The numbers in this table are calculated, not measured: bulk modulus and minimum optical phonon frequency for 11 crystals that contain sulfur, from PBEsol runs in GPAW 26.7.0.

```
crystal            bulk modulus (GPa)  min. optical phonon at Γ (cm⁻¹)
Pb2TeS (P4/mmm)                 50.49                              −71
AlGaS3 (C2/m)                   76.99                              −30
Au2S (Pn-3m)                    79.28                               15
Cd2HgTeS2 (P3m1)                52.59                               22
Cu2HgSiTe3S (Cm)                59.93                               32
Sn2PbSe2S (P-3m1)               57.31                               40
RbKS (P4/nmm)                   18.27                               44
PbSnS2 (R-3m)                   60.46                               48
BeHgS2 (P3m1)                   69.62                               60
Mg2TeS (P3m1)                   43.76                               60
LiIrS2 (P-3m1)                  81.23                              174
```

Knowing the minimum optical phonon frequency here doesn't tell you much about the bulk modulus. The minimum optical phonon frequency runs from −71 cm⁻¹ for Pb2TeS up to 174 cm⁻¹ for LiIrS2.

Reading the phonon frequencies: a negative entry marks an imaginary mode, and that tells us the structure is not stable in this form. These results don't settle whether each crystal can be made. Some of them exist only on paper.